For a first look at crystals that contain selenium, the table shows the densities of 10 of them, as calculated with r2SCAN+D3(BJ)-ATM in the unnamed plane-wave code. You do not need a calculation for the mean atomic mass: it comes straight from the formula.

```
crystal         structure  mean atomic mass (u)  density (g/cm³)
ZrHfSe4              P2/m                    98              6.3
Ga5In3Te2Se2S4       P3m1                    77              4.9
Hf3SnSe8            P-3m1                   107              6.9
WSnSeS3              P3m1                    80              6.3
Mg4Se3S             Pm-3m                    46              3.9
MgAg2GeSe4            I-4                    79              5.1
Ge2Se6C              C222                    70              3.9
TeSeO6                R-3                    38              6.1
Bi3Te2Se            P-3m1                   160              8.0
LaSe            rock salt                   109              6.4
```

Crystals with a higher mean atomic mass mostly have a higher density as well. The trend is not followed by Ga5In3Te2Se2S4 and TeSeO6. The mean atomic mass of Ga5In3Te2Se2S4 is higher (77 u, against 38 u for TeSeO6), while the density of Ga5In3Te2Se2S4, at 4.9 g/cm³, is lower than the 6.1 g/cm³ of TeSeO6. Although its atoms are heavier, Ga5In3Te2Se2S4 is less dense than TeSeO6. The reason is the volume per atom: 26.3 Å³ for Ga5In3Te2Se2S4 against 10.4 Å³ for TeSeO6. Since density is mean atomic mass over volume per atom, that is all there is to it.